Lattice parameter a, maximum zone-centre phonon frequency without LO shift and bulk modulus, calculated for crystals of the CsCl type

Calculated with rev-vdW-DF2 in CP2K 2026.2, the lattice parameter a, maximum zone-centre phonon frequency without LO shift and bulk modulus of 6 crystals of the CsCl type are listed here.

```
crystal  a (Å)  max. phonon at Γ, no LO shift (cm⁻¹)  bulk modulus (GPa)
AlIr     3.009                                   283                 230
HfOs     3.233                                   154                 230
GaRu     3.028                                   207                 206
HfRu     3.231                                   161                 204
AlRu     3.004                                   308                 202
AlNi     2.883                                   291                 161
```

Where the lattice parameter a is larger, the bulk modulus is mostly higher too. An exception is HfRu. Its lattice parameter a, 3.231 Å, is larger than that of AlIr, 3.009 Å, but its bulk modulus, 204 GPa, is lower than the 230 GPa of AlIr.